Results for crystals of 5 elements: density, band gap and volume per atom

This page collects calculated density, band gap and volume per atom for 6 crystals of 5 elements. The calculations used rSCAN as implemented in VASP 6.6.1.

| crystal | density (g/cm³) | band gap (eV) | volume per atom (Å³) |
|---|---|---|---|
| CoNi2PtSi2Ge2 (Pm) | 8.951 | 0.00 | 13.3 |
| NbW4MoSi8Ge4 (Amm2) | 9.398 | 0.00 | 14.1 |
| Ca3Ag3SbAsP (P-6) | 5.622 | 0.00 | 22.0 |
| Mg2Sc2GaInC4 (I-42m) | 4.034 | 0.79 | 15.3 |
| Ni2PdPtSi2Ge2 (Pm) | 9.117 | 0.00 | 14.1 |
| WMoSbAsP2 (Pm) | 8.768 | 0.00 | 17.0 |

The highest density in the table belongs to NbW4MoSi8Ge4 (9.398 g/cm³), the lowest to Mg2Sc2GaInC4 (4.034 g/cm³). The band gap mostly runs against the density. A crystal whose density is higher usually has a smaller band gap. Among the 3 crystals that contain germanium, the density averages 9.155 g/cm³. The other crystals average 6.141 g/cm³.